The table below lists the band gaps of 10 crystals of three elements, calculated with HSEsol in VASP. The crystal structures were relaxed beforehand with a different method, PBEsol. The mean atomic mass needs no calculation of this kind, since it follows from the formula of each crystal.

```
crystal                band gap (eV)  mean atomic mass (u)
TaCoSn (half-Heusler)          1.541                 119.5
SnSiO4 (P-42_1m)               3.871                  35.1
KIO3 (R3m)                     2.604                  42.8
InSbSe3 (Cc)                   1.141                  94.7
AlBP2 (P3m1)                   1.005                  24.9
RbLaS2 (R-3m)                  3.390                  72.1
MgSnN2 (R3m)                   0.643                  42.8
PbZrO3 (Amm2)                  3.575                  69.3
Zn3SeS2 (P3m1)                 2.669                  56.5
Cd3TeSe2 (P3m1)                0.875                 103.8
```

The mean atomic mass does not follow the band gap in any obvious pattern here.